For 9 crystals of space group P2/c, we calculated the band gap and formation energy with PBEsol, using VASP. The results are collected in the table below.

| crystal | band gap (eV) | formation energy (eV/atom) |
|---|---|---|
| LaTaO4 | 3.9 | -3.3351 |
| ScTaO4 | 4.1 | -3.2861 |
| TaBi2SbO8 | 2.4 | -1.7006 |
| Ca2Mg4Se3S3 | 2.3 | -1.5978 |
| TiTaSi4 | 0.0 | -0.6233 |
| MgWSe4 | 0.0 | -0.4176 |
| TaNbSb4 | 0.0 | -0.2636 |
| In2AuSb2 | 0.0 | -0.0584 |
| BiSb | 0.0 | 0.0123 |

As a rule, though not without exceptions, the crystals with the larger band gaps show the lower formation energies. ScTaO4 runs against this trend. Its band gap is larger than that of LaTaO4 (4.1 eV against 3.9 eV), yet its formation energy is higher (-3.2861 eV/atom against -3.3351 eV/atom). Among these crystals, BiSb has the highest formation energy, 0.0123 eV/atom, and LaTaO4 the lowest, -3.3351 eV/atom.